**Computed density, formation energy and volume per atom for crystals of two elements**

The table lists the density, formation energy and volume per atom of 15 crystals of two elements, calculated with PBEsol in SIESTA 5.4.2. The column with the mean atomic mass follows from the formula alone.

<table>
<tr><th>crystal</th><th>structure</th><th>density (g/cm³)</th><th>formation energy (eV/atom)</th><th>volume per atom (Å³)</th><th>mean atomic mass (u)</th></tr>
<tr><td>Al3Ni</td><td>R-3m</td><td>4.09</td><td>-0.232</td><td>14.17</td><td>34.91</td></tr>
<tr><td>GeC</td><td>zinc blende</td><td>5.79</td><td>0.422</td><td>12.14</td><td>42.32</td></tr>
<tr><td>TiV</td><td>Cmmm</td><td>5.57</td><td>0.117</td><td>14.73</td><td>49.40</td></tr>
<tr><td>Si3Ge5</td><td>P3m1</td><td>4.22</td><td>0.027</td><td>22.00</td><td>55.93</td></tr>
<tr><td>Fe2Ni</td><td>CdI2 type</td><td>8.51</td><td>0.054</td><td>11.08</td><td>56.79</td></tr>
<tr><td>SrCu5</td><td>P6/mmm</td><td>7.32</td><td>-0.024</td><td>15.33</td><td>67.56</td></tr>
<tr><td>Co2Pd</td><td>CdI2 type</td><td>10.34</td><td>0.088</td><td>12.01</td><td>74.76</td></tr>
<tr><td>SiSb</td><td>WC type</td><td>5.74</td><td>0.554</td><td>21.69</td><td>74.92</td></tr>
<tr><td>NbGa3</td><td>I4/mmm</td><td>8.04</td><td>-0.358</td><td>15.60</td><td>75.52</td></tr>
<tr><td>InCu2</td><td>P6_3/mmc</td><td>9.02</td><td>0.100</td><td>14.84</td><td>80.64</td></tr>
<tr><td>LaP</td><td>rock salt</td><td>5.25</td><td>-1.568</td><td>26.88</td><td>84.94</td></tr>
<tr><td>CaCd2</td><td>I4/mmm</td><td>6.02</td><td>-0.286</td><td>24.36</td><td>88.30</td></tr>
<tr><td>Ge5Sn3</td><td>P3m1</td><td>5.39</td><td>0.049</td><td>27.70</td><td>89.91</td></tr>
<tr><td>In6O</td><td>R-3m</td><td>5.43</td><td>-0.107</td><td>30.82</td><td>100.70</td></tr>
<tr><td>CdAu3</td><td>Fm-3m</td><td>16.40</td><td>-0.123</td><td>17.81</td><td>175.83</td></tr>
</table>

The volume per atom ranges from 11.08 Å³ for Fe2Ni to 30.82 Å³ for In6O. Crystals with a higher mean atomic mass mostly have a larger volume per atom as well. InCu2 does not follow this tendency: its mean atomic mass is higher than that of Si3Ge5 (80.64 u compared with 55.93 u), yet its volume per atom is smaller (14.84 Å³ compared with 22.00 Å³). Co2Pd and SiSb have almost the same mean atomic mass (74.76 u and 74.92 u) but clearly different volume per atom (12.01 Å³ and 21.69 Å³).